**Calculated density of states near the Fermi level and maximum atomic spin moment for point defects in crystals that contain iron**

For 7 point defects in crystals that contain iron, the density of states near the Fermi level and maximum atomic spin moment were calculated with r2SCAN+rVV10 using VASP, and the results are given below.

| crystal | crystal structure | defect | DOS within 0.4 eV of the Fermi level (states/eV per atom) | max. spin moment of an atom (μB) |
|---|---|---|---|---|
| FeTe | P4/nmm | Fe-on-Te antisite, cell of 32 atoms | 0.68 | 3.24 |
| FeCo5 | P-6m2 | 20% Ni | 0.71 | 2.77 |
| FePd | R-3m | 25% Ag | 0.77 | 3.17 |
| FeCoNiPt | P2/m | 25% Zn | 0.74 | 3.12 |
| FeI2 | CdI2 type | In-doped, cell of 24 atoms | 0.57 | 3.48 |
| Fe2TeO6 | P4_2/mnm | 8.33% P | 0.20 | 4.07 |
| Fe3Co2Ni7 | Pmm2 | 14.3% Pt | 0.58 | 3.18 |

As a tendency, the density of states near the Fermi level was lower for crystals with a larger maximum atomic spin moment. One exception was FePd with 25% Ag: its maximum atomic spin moment was larger than that of FeCo5 with 20% Ni (3.17 μB against 2.77 μB), yet its density of states near the Fermi level was higher (0.77 states/eV per atom against 0.71 states/eV per atom). FePd with 25% Ag had the highest density of states near the Fermi level in the table (0.77 states/eV per atom), and Fe2TeO6 with 8.33% P had the lowest density of states near the Fermi level (0.20 states/eV per atom).